## Crystals that contain chromium: mean nearest-neighbour distance, density and density of states near the Fermi level

Calculations with optB88-vdW in SIESTA provided the mean nearest-neighbour distance, density and density of states near the Fermi level of the 14 crystals that contain chromium in the table. Values of the mean atomic mass were obtained from the formula, not from the calculations.

| crystal | structure | mean atomic mass (u) | mean nearest-neighbour distance (Å) | density (g/cm³) | DOS within 0.2 eV of the Fermi level (states/eV per atom) |
|---|---|---|---|---|---|
| TaCrSe2S2 | P3m1 | 75.83 | 2.46 | 6.350 | 0.6 |
| NbCrSe2S2 | P3m1 | 61.16 | 2.46 | 5.120 | 0.6 |
| HfTiCr2N4 | P2/m | 48.30 | 2.12 | 8.187 | 0.3 |
| VCrNi8 | P4/m | 57.25 | 2.48 | 8.680 | 1.3 |
| CrTe2 | P-3m1 | 102.40 | 2.73 | 6.327 | 0.5 |
| BaCr2As2 | I4/mmm | 78.23 | 2.69 | 5.961 | 0.7 |
| CrSe2 | P-3m1 | 69.98 | 2.52 | 5.550 | 0.6 |
| VCrSe2S2 | P3m1 | 54.17 | 2.40 | 4.781 | 0.3 |
| TaCrN2 | Imm2 | 65.24 | 2.12 | 11.180 | 0.6 |
| CrMoN2 | R-3m | 43.99 | 2.10 | 7.567 | 0.6 |
| CrPI | P-6m2 | 69.96 | 2.58 | 4.532 | 0.7 |
| CrS2 | P-3m1 | 38.71 | 2.36 | 3.684 | 0.6 |
| CrPt3 | Cu3Au type | 159.31 | 2.77 | 17.568 | 1.3 |
| TaCrS4 | P-6m2 | 60.20 | 2.41 | 5.497 | 0.4 |

For most pairs of crystals in the table, the one with the higher mean atomic mass also has the larger mean nearest-neighbour distance. Compared with VCrNi8, TaCrN2 has a higher mean atomic mass (65.24 u against 57.25 u) and nevertheless a smaller mean nearest-neighbour distance (2.12 Å against 2.48 Å). Likewise, the mean atomic mass of TaCrSe2S2 (75.83 u) is higher than that of CrPI (69.96 u), while the mean nearest-neighbour distance of TaCrSe2S2 (2.46 Å) is smaller than that of CrPI (2.58 Å). The mean nearest-neighbour distance ranges from 2.10 Å for CrMoN2 to 2.77 Å for CrPt3.